### Calculated electron affinity and band gap for films that contain arsenic

The table lists the electron affinity and band gap of 12 films that contain arsenic, calculated with r2SCAN in VASP.

\begin{tabular}{lrrrr}
\hline
crystal & crystal structure & film & electron affinity (eV) & band gap (eV) \\
\hline
RbAsF6(11-20) & R-3 & 7.6 Å & 3.4 & 6.62 \\
Al2GaInSbAs3(010) & Cm & 4.2 Å & 3.6 & 1.96 \\
LiMgAs(110) & half-Heusler & 11.0 Å & 2.9 & 1.90 \\
Ga3As2P(100) & I-4m2 & 4.0 Å & 3.6 & 1.89 \\
CaBe2As2(11-20) & P-3m1 & 7.7 Å & 2.6 & 1.71 \\
Al3As2P(110) & – & 12 Å, P at the surface & 4.3 & 1.37 \\
Al2GaAsP2(010) & Imm2 & 9.8 Å & 4.5 & 1.19 \\
Al7As5P2(110) & – & 14 Å, P at the surface & 4.4 & 1.18 \\
BiAsSe(110) & Pnma & 8.7 Å & 3.8 & 1.11 \\
MgSnAs2(110) & I-42d & 6.5 Å & 4.6 & 0.70 \\
Ga2AsP(11-20) & R3m & 5.9 Å & 4.9 & 0.59 \\
Ga2AgAsSe2(100) & I-4m2 & 4.0 Å & 4.2 & 0.34 \\
\hline
\end{tabular}

At 4.9 eV, the electron affinity of Ga2AsP(11-20) is the largest in the set. CaBe2As2(11-20) has the smallest, 2.6 eV. Crystals with a larger electron affinity mostly have a smaller band gap. Compare Al2GaInSbAs3(010) and CaBe2As2(11-20). The electron affinity of Al2GaInSbAs3(010) is larger, 3.6 eV against 2.6 eV, yet its band gap of 1.96 eV is larger than the 1.71 eV of CaBe2As2(11-20).